In what follows, 8 crystals of space group P-6m2 are compared by their longitudinal speed of sound, elastic constant C13, bulk modulus and density of states near the Fermi level, all calculated with PBEsol in the unnamed plane-wave code.

```
crystal    longitudinal speed of sound (km/s)  C13 (GPa)  bulk modulus (GPa)  DOS within 0.2 eV of the Fermi level (states/eV per atom)
ScIn3C3                                  4.64         53               93.48                                                      0.652
Hf4BiAsP2                                4.58        102              134.00                                                      0.212
Nb5C2N3                                  8.38        130              315.25                                                      0.436
Nb2P3                                    6.88        133              156.44                                                      0.529
NbAlMoC                                  7.25        140              193.96                                                      0.419
Ta4NbC5                                  6.17        150              305.34                                                      0.786
HfTaNb2N4                                7.15        168              328.59                                                      0.183
TaPt6Mo                                  4.75        198              294.77                                                      0.548
```

Where the bulk modulus is higher, the elastic constant C13 is usually higher too. Against this tendency, Nb5C2N3 has a higher bulk modulus than NbAlMoC (315.25 GPa against 193.96 GPa) but a lower elastic constant C13 (130 GPa against 140 GPa). Between ScIn3C3 and HfTaNb2N4 lies the full spread in bulk modulus, from 93.48 GPa to 328.59 GPa. Averaged over the 3 crystals that contain tantalum, the bulk modulus comes to 309.57 GPa, while the others average 178.63 GPa.